We calculate the volume per atom and band gap on the k-point mesh of 9 crystals that contain oxygen with PBE+U in VASP 6.6.1, and the table below gives the results. Gaps under 0.1 eV are given as zero.

| crystal | volume per atom (Å³) | gap on the k-point mesh (eV) |
|---|---|---|
| CrPbO4 (P2_1/c) | 15.5 | 2.11 |
| Gd6WO12 (R-3) | 14.5 | 3.45 |
| Cs3Mn2O4 (Fddd) | 20.7 | 0.00 |
| Ba2LaMn4O8 (Cmmm) | 15.6 | 0.00 |
| KLi7Mn2O6 (C2/m) | 12.0 | 1.23 |
| Mn2SnPb2O8 (C2) | 16.6 | 0.67 |
| Ta2Zn2Co2O9 (P-3c1) | 11.3 | 2.84 |
| Sr2CaNi3O6 (Fmmm) | 14.1 | 1.93 |
| Rb3Co2O4 (Cmcm) | 18.6 | 0.99 |

Ta2Zn2Co2O9 gives the smallest volume per atom we find in this table, 11.3 Å³, while Cs3Mn2O4 gives the largest volume per atom, 20.7 Å³. Sorting the rows by volume per atom shows that the band gap on the k-point mesh mostly drops along the way, so a larger volume per atom tends to mean a smaller band gap on the k-point mesh.

The tendency does not hold for CrPbO4 and KLi7Mn2O6. Although CrPbO4 has the larger volume per atom of the two, 15.5 Å³ against 12.0 Å³, its band gap on the k-point mesh of 2.11 eV is larger than the 1.23 eV of KLi7Mn2O6. We find nearly the same volume per atom for CrPbO4 and Ba2LaMn4O8, 15.5 Å³ and 15.6 Å³, while their values of band gap on the k-point mesh, 2.11 eV and 0.00 eV, differ clearly.